Log entry, films that contain phosphorus: ionisation energy, electron affinity and band gap

We ran PW91 calculations in GPAW 26.7.0 on 10 films that contain phosphorus and collected their ionisation energy, electron affinity and band gap in the table below. Keep in mind that the geometries were taken from a PBE relaxation done beforehand.

```
crystal             crystal structure                    film  ionisation energy (eV)  electron affinity (eV)  band gap (eV)
In2SbP(110)                         –  8 Å, Sb at the surface                    4.33                   3.708            0.6
GaInAsP(010)                   Pmc2_1                  21.5 Å                    4.87                   4.313            0.6
Cd2Si2As3P(11-20)                   –   8 Å, P at the surface                    4.94                   4.548            0.4
Ga2SbP(11-20)                    P3m1                   6.2 Å                    5.07                   4.654            0.4
GaIn2As2P(100)                   Imm2                   4.2 Å                    5.28                   3.665            1.6
Ga5AsP4(100)                     Imm2                   7.9 Å                    5.35                   4.067            1.3
Al2GaB3P3N3(10-10)               P31m                   4.8 Å                    5.47                   3.979            1.5
Al3Ga2As2P3(100)                 Imm2                   7.9 Å                    5.50                   4.164            1.3
Ga2AsP(110)                    Pmc2_1                   3.4 Å                    5.51                   3.503            2.0
Si15P2N18(0001)                     –   7 Å, P at the surface                    5.84                   4.375            1.5
```

There is a rough trend in the table: a larger electron affinity mostly comes with a smaller band gap. An exception to watch for is Si15P2N18(0001). Its electron affinity of 4.375 eV is above the 3.708 eV of In2SbP(110), and still its band gap (1.5 eV) is larger than that of In2SbP(110) (0.6 eV). For In2SbP(110) the electron affinity is 3.708 eV and the band gap is 0.6 eV. For GaIn2As2P(100) the electron affinity is almost the same, 3.665 eV, but the band gap is 1.6 eV. The electron affinity ranges from 3.503 eV for Ga2AsP(110) up to 4.654 eV for Ga2SbP(11-20).